The table lists the minimum optical phonon frequency, volume per atom and transverse speed of sound of 10 crystals of space group R-3m, calculated with PET-OMAD-S in UPET. Mean atomic mass comes from the formula, not from the calculations.

| crystal | min. optical phonon at Γ (cm⁻¹) | volume per atom (Å³) | transverse speed of sound (km/s) | mean atomic mass (u) |
|---|---|---|---|---|
| Ba2AsCl | 72 | 35.429 | 1.86 | 96.26 |
| CsLaSe2 | 54 | 35.003 | 1.67 | 107.44 |
| CdPbSe2 | 63 | 25.184 | 1.74 | 119.39 |
| MgCdSe2 | 73 | 21.366 | 2.42 | 73.66 |
| LiYS2 | 161 | 19.590 | 3.03 | 39.99 |
| HfCu | 96 | 17.063 | 1.58 | 121.02 |
| Pd5Pt3 | 101 | 14.657 | 1.81 | 139.67 |
| YZrN2 | 161 | 12.815 | 4.59 | 52.04 |
| ZrHf4N5 | 83 | 11.452 | 3.47 | 87.52 |
| TiB12C2 | −162 | 7.643 | 7.42 | 13.44 |

- The highest transverse speed of sound belongs to TiB12C2, the lowest to HfCu.
- As a rule, a higher transverse speed of sound goes with a lower mean atomic mass in this table.
- Compare Pd5Pt3 and CsLaSe2: the transverse speed of sound is 1.81 km/s against 1.67 km/s, the mean atomic mass 139.67 u against 107.44 u, so Pd5Pt3 combines a higher transverse speed of sound with a mean atomic mass that is higher.

The table reports imaginary phonon frequencies as negative numbers, which mark the structure as unstable in this form.